Computed formation energy and Debye temperature of crystals of space group P4/mmm that contain silicon

The table lists the formation energy and Debye temperature of 9 crystals of space group P4/mmm that contain silicon, calculated with MACE-MPA-0 in MACE.

\begin{tabular}{lrr}
\hline
crystal & formation energy (eV/atom) & elastic Debye temperature (K) \\
\hline
NbSiCN & -0.04 & 563 \\
ZrNiSi2 & -0.48 & 436 \\
NiMoSi2 & -0.32 & 432 \\
Ni3RuSi8 & -0.37 & 400 \\
ZrTaSi2 & -0.41 & 397 \\
AlNi2Si & -0.51 & 397 \\
HfNiSi2 & -0.44 & 355 \\
Co2PtRuSi8 & -0.42 & 329 \\
ZnSiBi2 & 0.37 & 101 \\
\hline
\end{tabular}

The formation energy ranges from -0.51 eV/atom for AlNi2Si to 0.37 eV/atom for ZnSiBi2. No consistent trend connects the Debye temperature with the formation energy in this table. The 5 crystals that contain nickel have a mean formation energy of -0.42 eV/atom. For the others, the mean is -0.12 eV/atom.